### Films that contain bromine: calculated net spin moment per atom and band gap

The net spin moment per atom and band gap shown below for 9 films that contain bromine were calculated with PBEsol, with every run done in GPAW 26.7.0.

```
crystal	crystal structure	film	net moment per atom (μB)	band gap (eV)
Ba3Ni3Br4F14(11-20)	–	11 Å, Br at the surface	0.217	0.00
CsVBr3(11-20)	P6_3/mmc	11.2 Å	0.589	0.00
LiCrPBr(11-20)	P3m1	3.5 Å	0.750	0.00
Co2PBr(11-20)	P-6m2	4.8 Å	0.337	0.00
Mg3Fe3Br2F10(100)	–	10 Å, Br at the surface	0.646	0.00
KTiPBr(11-20)	R3m	3.8 Å	0.250	0.26
Rb2CuBr2Cl2(001)	Cmce	7.1 Å	0.143	0.47
Cs2ScCoBr6(10-10)	P-3m1	19.7 Å	0.200	0.83
MnSbS2Br(010)	C2/m	3.8 Å	1.000	1.03
```

Rb2CuBr2Cl2(001) and MnSbS2Br(010) mark the lower and upper limits of the net spin moment per atom, with 0.143 μB and 1.000 μB respectively. Across the table, the band gap does not follow the net spin moment per atom in any obvious way.